Calculated mean nearest-neighbour distance and formation energy for crystals of two elements

The table lists the mean nearest-neighbour distance and formation energy of 13 crystals of two elements, all calculated with MACE-MPA-0 in MACE.

```
crystal   structure  mean nearest-neighbour distance (Å)  formation energy (eV/atom)
GeC         WC type                                 2.28                       1.611
Sn7C             Cm                                 2.54                       0.351
Cr2Mo5         Fmmm                                 2.61                       0.068
Zr2Ag          Cmmm                                 3.02                       0.022
Fe7Co         Im-3m                                 2.49                      -0.008
Cu2Pt     CdI2 type                                 2.59                      -0.102
MgCd           Pmma                                 3.08                      -0.104
LaIr5        P6/mmm                                 2.74                      -0.285
GaRu      CsCl type                                 2.63                      -0.301
TiNi3      P6_3/mmc                                 2.52                      -0.468
LaBi3    Cu3Au type                                 3.55                      -0.574
ThRh2      P6_3/mmc                                 2.82                      -0.812
LiO        P6_3/mmc                                 1.83                      -1.516
```

In this table, the formation energy and the mean nearest-neighbour distance show no clear relation. The formation energy is highest for GeC and lowest for LiO: 1.611 eV/atom against -1.516 eV/atom.